For 16 point defects in crystals that contain gallium, we calculate the change in volume per atom and distance to the site's neighbours with MACE-MPA-0, running the calculations in MACE 0.3.16, and collect the results in the table below.

| crystal | crystal structure | defect | change in volume (%) | mean distance to neighbours (Å) |
|---|---|---|---|---|
| GaInO3 | P6_3/mmc | As-doped, cell of 30 atoms | 5.451 | 2.44 |
| Al2GaInO6 | P-3m1 | 5.56% Cl | 4.751 | 2.38 |
| Lu3GaO6 | R-3 | Pb-doped, cell of 40 atoms | 3.457 | 2.18 |
| Al2Ga2SbAs3 | Fmm2 | Cd-doped, cell of 32 atoms | 1.599 | 2.67 |
| ScGa2InO6 | R3 | 8.33% N | 1.060 | 2.07 |
| Ga3InN4 | P3m1 | 6.25% O | 1.024 | 2.09 |
| AlGa2N3 | Cm | C-doped, cell of 36 atoms | 0.547 | 1.95 |
| LiGa2Pt | Heusler | Mg-doped, cell of 32 atoms | 0.424 | 2.73 |
| Ti2GaC | P6_3/mmc | Zn-doped, cell of 32 atoms | 0.167 | 2.96 |
| Ga4InAs4P | Cm | 8.33% Zn | 0.143 | 2.45 |
| Al3Ga4Sb7 | Cm | Te-doped, cell of 42 atoms | 0.009 | 2.77 |
| Ga2CS | P3m1 | Zn-doped, +2% biaxial strain in the (0001) plane, cell of 36 atoms | -0.030 | 2.21 |
| Ga5InAs6 | Pm | Si-doped, cell of 48 atoms | -0.074 | 2.40 |
| Ga4As3P | R3m | Fe-doped, −0.5% biaxial strain in the (0001) plane, cell of 32 atoms | -0.467 | 2.37 |
| Ga4In2SbAs5 | Cm | 25% Mg | -0.774 | 2.62 |
| LuGaO3 | P6_3cm | Ti-doped, cell of 30 atoms | -2.215 | 2.14 |

As-doped GaInO3 has the largest change in volume per atom in the table, 5.451 %, while Ti-doped LuGaO3 has the smallest, -2.215 %. The changes in volume per atom scatter without a clear trend when we order the crystals by distance to the site's neighbours. Similar distances to the site's neighbours do not guarantee similar changes in volume per atom. Al2GaInO6 with 5.56% Cl has 2.38 Å and 4.751 %, while Si-doped Ga5InAs6 has 2.40 Å and -0.074 %. The 5 crystals that contain oxygen have a mean change in volume per atom of 2.501 %, while the others average 0.233 %.